For each of 8 crystals that contain molybdenum, the table shows the formation energy and density. These figures were computed with vdW-DF3-opt1, using Quantum ESPRESSO 7.5.

| crystal | structure | formation energy (eV/atom) | density (g/cm³) |
|---|---|---|---|
| InMo3 | P4/mmm | 0.2689 | 9.92 |
| Nb5Mo3 | P4/mmm | -0.1130 | 9.36 |
| MoGe2 | P6_222 | -0.1159 | 8.89 |
| Mo3SiGe5 | C2 | -0.1597 | 8.49 |
| Ta5Mo3 | P4/mmm | -0.1654 | 14.83 |
| MoSiGe | P3_212 | -0.2594 | 7.64 |
| Mo3Si4Ge2 | C2 | -0.3216 | 7.19 |
| MoSi2 | P6_222 | -0.4592 | 6.24 |

The formation energy ranges from -0.4592 eV/atom for MoSi2 to 0.2689 eV/atom for InMo3. Where the density is higher, the formation energy is mostly higher too. Not every crystal fits. Ta5Mo3 has the higher density (14.83 g/cm³, against 9.36 g/cm³ for Nb5Mo3) but the lower formation energy (-0.1654 eV/atom, against -0.1130 eV/atom).